Crystals that contain titanium: longitudinal speed of sound and maximum zone-centre phonon frequency without LO shift

The table below lists the longitudinal speed of sound and maximum zone-centre phonon frequency without LO shift of 11 crystals that contain titanium, calculated with PET-OMat-S in UPET.

| crystal | longitudinal speed of sound (km/s) | max. phonon at Γ, no LO shift (cm⁻¹) |
|---|---|---|
| SrTiMnSe4 (Imma) | 3.932 | 233.18 |
| TiGa2Ag (P-6m2) | 4.736 | 272.83 |
| TiAl2Ag (I-4m2) | 5.340 | 302.24 |
| TiCoCu (Imma) | 5.699 | 386.37 |
| TiAlCoRh (P4mm) | 5.991 | 368.38 |
| TiAlNiRu (P4mm) | 6.405 | 389.59 |
| TiTaNbN3 (P3m1) | 6.639 | 537.04 |
| HfTiNbN3 (Imm2) | 6.849 | 589.10 |
| TiVC (P3m1) | 7.039 | 626.50 |
| Ti2SiC (R-3m) | 7.879 | 629.83 |
| Zr3Ti4N7 (Immm) | 8.325 | 541.53 |

On the whole, the longitudinal speed of sound follows the maximum zone-centre phonon frequency without LO shift, with a higher maximum zone-centre phonon frequency without LO shift usually accompanied by a higher longitudinal speed of sound. Compared with Zr3Ti4N7, TiVC has the higher maximum zone-centre phonon frequency without LO shift (626.50 cm⁻¹ against 541.53 cm⁻¹), but its longitudinal speed of sound, 7.039 km/s, is lower than the 8.325 km/s of Zr3Ti4N7.